# Table of mean nearest-neighbour distance and density: crystals that contain zirconium

For this table we calculated the mean nearest-neighbour distance and density of 13 crystals that contain zirconium, using SevenNet-0 as implemented in SevenNet. Mean atomic masses are taken from the formulas and are not part of the calculated output.

| crystal | mean nearest-neighbour distance (Å) | mean atomic mass (u) | density (g/cm³) |
|---|---|---|---|
| Sr2ZrTiO6 (P4/mbm) | 2.14 | 41.0 | 5.13 |
| ZrTiO4 (P-3m1) | 1.86 | 33.8 | 2.00 |
| ZrHf2Al (Pmm2) | 3.04 | 118.8 | 9.38 |
| Sr2ZrNbO6 (C2/m) | 2.16 | 45.5 | 5.41 |
| ZrTa2Nb2MoN6 (P-6) | 2.09 | 68.2 | 9.47 |
| BaZr2SnO6 (P4/mmm) | 2.28 | 53.4 | 5.89 |
| Zr2HfTi2N5 (C2/m) | 2.18 | 52.7 | 7.80 |
| Zr2AgSbO6 (P4/mmm) | 2.22 | 50.8 | 6.02 |
| Zr2HfTi2N5 (I4/mmm) | 2.20 | 52.7 | 7.79 |
| ZrTi2O6 (C222) | 1.84 | 31.4 | 2.37 |
| Zr2HfSiO8 (I-4) | 1.89 | 43.1 | 6.53 |
| ZrVF6 (Fm-3m) | 2.05 | 32.0 | 2.99 |
| ZrZnO3 (R-3) | 2.06 | 40.9 | 5.60 |

At the upper end of the mean nearest-neighbour distance range is ZrHf2Al, with 3.04 Å. At the lower end is ZrTi2O6, with 1.84 Å. As a rule of thumb for this set, the higher the mean atomic mass, the larger the mean nearest-neighbour distance, with some exceptions. An example that goes the other way: the mean atomic mass of ZrTa2Nb2MoN6 (68.2 u) is higher than that of Zr2AgSbO6 (50.8 u), and still ZrTa2Nb2MoN6 has a smaller mean nearest-neighbour distance, 2.09 Å compared with 2.22 Å.

Whether every crystal here can be made is beyond what these calculations show. Some exist only as computed structures.